## Density and mean nearest-neighbour distance across a set of crystals of three elements

Here we collect 12 crystals of three elements and list their density and mean nearest-neighbour distance. All values were calculated with rev-vdW-DF2, using VASP.

| crystal | structure | density (g/cm³) | mean nearest-neighbour distance (Å) |
|---|---|---|---|
| Al2BN3 | Amm2 | 2.7 | 1.58 |
| MgCu2O3 | P4mm | 4.4 | 1.95 |
| VSbO3 | P4mm | 6.1 | 1.99 |
| GaInO2 | P4mm | 5.5 | 2.04 |
| SnPbO2 | Pmm2 | 7.7 | 2.25 |
| NbW3S8 | Cm | 6.9 | 2.42 |
| MoSeS | Cm | 6.0 | 2.45 |
| Mo2TeS3 | P-6m2 | 5.9 | 2.50 |
| NbSnS4 | P-6m2 | 4.6 | 2.55 |
| Zr2SeS3 | P3m1 | 4.3 | 2.59 |
| Zr2Se3S | P-3m1 | 5.1 | 2.64 |
| Ge3SnSe4 | Pm-3m | 5.7 | 2.87 |

If we sort the table by density, SnPbO2 comes out on top with 7.7 g/cm³ and Al2BN3 at the bottom with 2.7 g/cm³. For this set of crystals, density and mean nearest-neighbour distance appear to be unrelated.